Density, formation energy and volume per atom of crystals that contain silicon

This table covers 6 crystals that contain silicon. The columns give density, formation energy and volume per atom, calculated with PBEsol using GPAW.

\begin{tabular}{lrrrr}
\hline
crystal & structure & density (g/cm³) & formation energy (eV/atom) & volume per atom (Å³) \\
\hline
Zn4Si2GeSnN8 & P1 & 5.71 & -0.4995 & 11.3 \\
Ni4Si3Ge & Pm & 6.67 & -0.5252 & 12.2 \\
YInSi2O7 & C2 & 4.50 & -2.7717 & 12.5 \\
V6NiSi & Pm-3 & 6.51 & -0.3095 & 12.5 \\
TiPdSi2 & Pmc2\_1 & 6.01 & -0.5482 & 14.5 \\
In4SiPb & R3m & 7.30 & 0.1708 & 26.3 \\
\hline
\end{tabular}

On the whole, the formation energy follows the density upward. The tendency does not hold for Ni4Si3Ge and Zn4Si2GeSnN8. Ni4Si3Ge has a higher density (6.67 g/cm³ vs. 5.71 g/cm³). Its formation energy is nonetheless lower (-0.5252 eV/atom vs. -0.4995 eV/atom). In4SiPb has the highest density in the table, at 7.30 g/cm³. YInSi2O7 has the lowest, at 4.50 g/cm³.